The 9 crystals of space group Ia-3 below are listed with their band gap and formation energy, computed by PBE in VASP 6.6.1. The column of mean atomic mass is obtained directly from the composition.

| crystal | mean atomic mass (u) | band gap (eV) | formation energy (eV/atom) |
|---|---|---|---|
| Cd3As2 | 97.4 | 0.0 | -0.082 |
| Zn3As2 | 69.2 | 0.0 | -0.115 |
| Zn3P2 | 51.6 | 0.3 | -0.171 |
| In2O3 | 55.5 | 0.9 | -1.587 |
| Al2O3 | 20.4 | 5.2 | -2.991 |
| La2O3 | 65.2 | 3.5 | -3.471 |
| Gd2O3 | 72.5 | 2.9 | -3.497 |
| Sc2O3 | 27.6 | 3.8 | -3.560 |
| Y2O3 | 45.2 | 4.1 | -3.614 |

Of the crystals listed, Cd3As2 has the highest formation energy (-0.082 eV/atom) and Y2O3 the lowest (-3.614 eV/atom). A higher formation energy mostly goes with a smaller band gap in these crystals. A deviation: Al2O3 has formation energy -2.991 eV/atom and band gap 5.2 eV, while Gd2O3 has formation energy -3.497 eV/atom and band gap 2.9 eV. Although the formation energy of Al2O3 is higher, its band gap is larger. Replacing one element by the next heavier member of its group does not move the formation energy consistently in one direction (Sc2O3 -3.560 eV/atom, Y2O3 -3.614 eV/atom, La2O3 -3.471 eV/atom). Averaged over the 6 crystals that contain oxygen, the formation energy is -3.120 eV/atom. The average over the others is -0.123 eV/atom.